## Table of volume per atom, maximum zone-centre phonon frequency without LO shift and minimum optical phonon frequency for crystals of space group I-4m2 that contain sulfur

All values of volume per atom, maximum zone-centre phonon frequency without LO shift and minimum optical phonon frequency in this table come from PET-MAD-S 1.6 calculations performed with UPET on 14 crystals of space group I-4m2 that contain sulfur.

<table>
<tr><th>crystal</th><th>volume per atom (Å³)</th><th>max. phonon at Γ, no LO shift (cm⁻¹)</th><th>min. optical phonon at Γ (cm⁻¹)</th></tr>
<tr><td>W4CS</td><td>13.865</td><td>609</td><td>−117.0</td></tr>
<tr><td>TiSeSN2</td><td>14.386</td><td>611</td><td>−184.2</td></tr>
<tr><td>HfSeSN2</td><td>15.596</td><td>678</td><td>−82.1</td></tr>
<tr><td>ZrSeSN2</td><td>15.883</td><td>655</td><td>−81.5</td></tr>
<tr><td>GaGeBiS4</td><td>21.859</td><td>259</td><td>−190.9</td></tr>
<tr><td>InGeSbS4</td><td>22.417</td><td>275</td><td>−210.0</td></tr>
<tr><td>In2CuPS2</td><td>22.638</td><td>337</td><td>58.9</td></tr>
<tr><td>ScSnSbS4</td><td>23.357</td><td>261</td><td>−151.4</td></tr>
<tr><td>Mg5TeS4</td><td>24.598</td><td>395</td><td>60.3</td></tr>
<tr><td>SnAs2Te2S2</td><td>25.339</td><td>240</td><td>−239.7</td></tr>
<tr><td>Sc2SnTe2S2</td><td>26.376</td><td>284</td><td>−190.6</td></tr>
<tr><td>Cd2HgSeS2</td><td>26.767</td><td>264</td><td>28.6</td></tr>
<tr><td>GeSb2Te2S2</td><td>28.280</td><td>212</td><td>−163.6</td></tr>
<tr><td>Hg3Pb2S5</td><td>29.541</td><td>250</td><td>−48.3</td></tr>
</table>

The smallest volume per atom is found for W4CS (13.865 Å³), the largest volume per atom for Hg3Pb2S5 (29.541 Å³). Crystals with a larger volume per atom tend to have a lower maximum zone-centre phonon frequency without LO shift. Compared with GaGeBiS4, Mg5TeS4 has a larger volume per atom (24.598 Å³ vs. 21.859 Å³) and still a higher maximum zone-centre phonon frequency without LO shift (395 cm⁻¹ vs. 259 cm⁻¹), contrary to the trend. Splitting the table into the 3 crystals that contain nitrogen and the rest gives mean values of volume per atom of 15.288 Å³ and 24.094 Å³, respectively. No uniform trend of the volume per atom accompanies the steps down the group in TiSeSN2 14.386 Å³, ZrSeSN2 15.883 Å³, HfSeSN2 15.596 Å³. Imaginary phonon frequencies appear in this table with a negative sign. Any such value means that the structure is unstable in this form.